## A table of Young's modulus, effective hole mass, band gap and mean nearest-neighbour distance for crystals of space group P31m

Consider the 14 crystals of space group P31m in the table below, whose Young's modulus, effective hole mass, band gap and mean nearest-neighbour distance have been obtained from PBEsol calculations run in VASP 6.6.1.

```
crystal         Young's modulus (GPa)  hole mass (mₑ)  band gap (eV)  mean nearest-neighbour distance (Å)
Mg6SeS5                         46.89             0.6            3.1                               2.4545
Si5SnC6                        384.56             0.7            2.3                               1.9052
Zn3Be3Te2Se3S                   87.70             0.4            1.9                               2.2981
Mg3Zn2CdSe3S3                   52.18             0.3            1.7                               2.4111
Mg3SiGe2P3N3                   107.82             0.4            1.4                               1.9759
ZnBe3Cd2Te3Se3                  69.08             0.3            1.3                               2.3649
Mg3Zn2CdTe6                     38.83             0.3            1.3                               2.6968
Ga6AsN5                        219.52             0.3            1.0                               1.9909
Ga3B3As5N                      185.28             0.3            1.0                               1.9726
Al6Sb5As                        74.88             0.2            0.9                               2.5841
Cd6TeSe3S2                      41.96             0.2            0.7                               2.5903
B6Sb5P                         226.03             0.3            0.7                               2.1256
Si6SnC5                        271.56             0.6            0.6                               1.8327
Sc5AlN6                        184.91             0.4            0.6                               2.0506
```

The Young's modulus and the mean nearest-neighbour distance tend to move in opposite directions: where the Young's modulus is higher, the mean nearest-neighbour distance is usually smaller. A case that runs against it is B6Sb5P, whose Young's modulus of 226.03 GPa exceeds the 107.82 GPa of Mg3SiGe2P3N3, while its mean nearest-neighbour distance of 2.1256 Å is larger than the value for Mg3SiGe2P3N3, 1.9759 Å. A second exception appears when Al6Sb5As is compared with Mg3Zn2CdSe3S3. Al6Sb5As has the higher Young's modulus (74.88 GPa against 52.18 GPa), yet its mean nearest-neighbour distance of 2.5841 Å is larger than the 2.4111 Å found for Mg3Zn2CdSe3S3. For the 3 crystals that contain silicon, the Young's modulus averages 254.65 GPa, whereas the remaining crystals have a mean of 111.57 GPa. The Young's modulus ranges from 38.83 GPa for Mg3Zn2CdTe6 up to 384.56 GPa for Si5SnC6.

As a rule, PBEsol gives band gaps that are smaller than those found by measurement.